**Point defects in crystals that contain oxygen compared by substitution energy, distance to the site's neighbours, gap between filled and empty levels and change in volume per atom**

The following table gives calculated substitution energy, distance to the site's neighbours, gap between filled and empty levels and change in volume per atom for 14 point defects in crystals that contain oxygen. The calculations used r2SCAN and were carried out in the unnamed plane-wave code.

| crystal | crystal structure | defect | substitution energy (eV) | mean distance to neighbours (Å) | gap between filled and empty levels (eV) | change in volume (%) |
|---|---|---|---|---|---|---|
| MgWO4 | P2/c | S-doped, cell of 24 atoms | 4.53 | 2.17 | 2.64 | 8.7 |
| Y2Ti2O7 | Fd-3m | F-doped, cell of 44 atoms | -0.08 | 2.15 | 0.43 | 0.5 |
| MgAl2O4 | Cmcm | Se-doped, cell of 70 atoms | 8.26 | 2.26 | 4.19 | 3.4 |
| Si3GeO8 | Cmmm | Al-doped, cell of 48 atoms | -2.38 | 1.87 | 0.00 | -0.3 |
| CaSeO4 | I4_1/a | N-doped, cell of 24 atoms | 4.62 | 1.74 | 1.78 | 1.0 |
| MnAlO3 | P-1 | N-doped, cell of 30 atoms | 4.07 | 1.90 | 1.04 | -0.8 |
| Nb2O5 | C2/c | V-doped, cell of 28 atoms | 1.77 | 1.93 | 2.61 | -1.6 |
| BaTiO3 | P6_3/mmc | Fe-doped, cell of 30 atoms | 6.59 | 1.98 | 0.00 | -0.6 |
| Lu3GaO6 | R-3 | Pb-doped, cell of 40 atoms | 4.76 | 2.27 | 0.36 | 3.9 |
| TiO2 | Pnma | Se-doped, cell of 24 atoms | 4.91 | 2.46 | 1.70 | 8.1 |
| NbInO4 | P2/c | Cd-doped, cell of 24 atoms | 3.38 | 2.25 | 0.00 | 1.4 |
| TiAl2O5 | Cmcm | Zn-doped, cell of 48 atoms | 6.35 | 2.03 | 0.32 | 1.2 |
| SrTiO3 | I4/mcm | Ge-doped, cell of 40 atoms | 4.80 | 1.91 | 2.36 | -0.9 |
| Ga3InCu4O8 | P2/m | Al-doped, cell of 32 atoms | -2.83 | 1.96 | 1.14 | -1.0 |

The table shows a positive tendency between change in volume per atom and distance to the site's neighbours. A larger change in volume per atom mostly comes with a larger distance to the site's neighbours. A counterexample: N-doped CaSeO4 (change in volume per atom 1.0 %, distance to the site's neighbours 1.74 Å) and Al-doped Ga3InCu4O8 (change in volume per atom -1.0 %, distance to the site's neighbours 1.96 Å). The change in volume per atom of N-doped CaSeO4 is larger, yet its distance to the site's neighbours is smaller. Al-doped Si3GeO8 and V-doped Nb2O5 are a further exception. The change in volume per atom is larger for Al-doped Si3GeO8 (-0.3 %) than for V-doped Nb2O5 (-1.6 %), but the distance to the site's neighbours does not follow, since 1.87 Å for Al-doped Si3GeO8 is smaller than 1.93 Å for V-doped Nb2O5. The largest change in volume per atom in the table belongs to S-doped MgWO4, and the smallest change in volume per atom belongs to V-doped Nb2O5. The defect energies are for neutral defects, with atoms exchanged against the pure elements.